Computed density, mean nearest-neighbour distance and formation energy of selected crystals of four elements

For 12 crystals of four elements, the density, mean nearest-neighbour distance and formation energy were computed with MACE-MPA-0, using MACE 0.3.16. The results are given in the table. No calculation was needed for the mean atomic mass, since it follows from the formula.

| crystal | density (g/cm³) | mean nearest-neighbour distance (Å) | mean atomic mass (u) | formation energy (eV/atom) |
|---|---|---|---|---|
| Mn2Ni4PdPt (Pmmm) | 10.48 | 2.6206 | 80.77 | −0.1807 |
| Ni3PtSiGe3 (Pm) | 9.05 | 2.3736 | 77.14 | −0.3843 |
| ZrTi2MoSi4 (Pm) | 5.36 | 2.4872 | 49.41 | −0.6787 |
| Ti7CrCN3 (C2) | 4.85 | 2.0379 | 36.76 | −1.0198 |
| Sc2ZrRu3P3 (Amm2) | 7.00 | 2.5397 | 64.14 | −1.1541 |
| TiNbVN3 (I4mm) | 6.59 | 2.0639 | 38.96 | −1.2684 |
| SrLi4Se2I2 (P4/mmm) | 3.36 | 2.7254 | 58.57 | −1.3741 |
| La4MgP4O (P-43m) | 4.82 | 2.3980 | 71.98 | −1.5686 |
| TiNbSn2O6 (P4/mmm) | 5.94 | 2.1496 | 47.42 | −2.1565 |
| YGa2BiO6 (R3) | 7.26 | 2.0429 | 53.33 | −2.2211 |
| CaNbAsO6 (P312) | 4.31 | 1.9461 | 33.77 | −2.3761 |
| BaAl2SnO6 (R32) | 5.80 | 2.0158 | 40.60 | −2.4259 |

Looking at the mean nearest-neighbour distance column, the largest value is 2.7254 Å for SrLi4Se2I2 and the smallest is 1.9461 Å for CaNbAsO6. Crystals with a larger mean nearest-neighbour distance mostly have a higher mean atomic mass as well, though this is a tendency and not a strict rule. SrLi4Se2I2 and Ni3PtSiGe3 go against this trend. SrLi4Se2I2 has the larger mean nearest-neighbour distance of the two (2.7254 Å against 2.3736 Å), yet its mean atomic mass (58.57 u) is lower than that of Ni3PtSiGe3 (77.14 u).